Calculated values of mean nearest-neighbour distance and density for 14 crystals of space group P4/mmm that contain oxygen are collected in the table. The calculations used PET-OMat-S in UPET. Mean atomic masses are taken from the formula and are not results of the calculations.

\begin{tabular}{lrrr}
\hline
crystal & mean atomic mass (u) & mean nearest-neighbour distance (Å) & density (g/cm³) \\
\hline
LiScCu2O4 & 30.37 & 2.021 & 4.837 \\
Sr2VGaO6 & 39.19 & 2.063 & 5.425 \\
Y2NiSnO6 & 45.12 & 2.091 & 6.018 \\
BaTi3O6 & 37.69 & 2.095 & 5.122 \\
LiLaRu2O6 & 44.40 & 2.101 & 6.083 \\
SrLuFe2O5 & 50.47 & 2.115 & 6.658 \\
Sr2TiTaO6 & 50.01 & 2.147 & 6.411 \\
Sr2TaVO6 & 50.31 & 2.158 & 6.402 \\
Ba2TiNbO6 & 51.14 & 2.201 & 6.170 \\
Sc2SnPbO6 & 51.18 & 2.201 & 6.166 \\
HfSnO4 & 60.20 & 2.209 & 8.975 \\
SrCaZr2O6 & 40.61 & 2.249 & 4.701 \\
Ba2ZrPbO6 & 66.91 & 2.296 & 7.049 \\
Ba2MnHgO4 & 74.27 & 2.301 & 6.288 \\
\hline
\end{tabular}

Crystals with a higher mean atomic mass mostly have a larger mean nearest-neighbour distance as well, though not without exceptions. SrLuFe2O5 runs against this: its mean atomic mass is higher than that of SrCaZr2O6 (50.47 u against 40.61 u), yet its mean nearest-neighbour distance, 2.115 Å, is smaller than the 2.249 Å of SrCaZr2O6. At the top of the range, Ba2MnHgO4 reaches a mean nearest-neighbour distance of 2.301 Å. At the bottom stands LiScCu2O4 with 2.021 Å.

Not all of these crystals are known to exist outside calculations. Results of this kind do not show which ones can be made.